## Density and mean nearest-neighbour distance across crystals with the cubic Laves structure

For each of 10 crystals with the cubic Laves structure, the table shows the density and mean nearest-neighbour distance. These are calculated values (r2SCAN, GPAW).

```
crystal  density (g/cm³)  mean nearest-neighbour distance (Å)
BaPt2              13.54                                3.002
MgPt2              13.28                                2.788
RbBi2               7.46                                3.605
ZrCr2               7.22                                2.658
ScSn2               6.10                                3.180
KP2                 2.78                                2.932
SrPt2              13.18                                2.931
CaRh2               7.64                                2.816
ZrNb2               7.61                                2.934
CaPt2              12.68                                2.867
```

Knowing the mean nearest-neighbour distance of a crystal in this table says little about its density. MgPt2 and CaRh2 are almost level in mean nearest-neighbour distance, at 2.788 Å and 2.816 Å. In density they are well apart, at 13.28 g/cm³ and 7.64 g/cm³.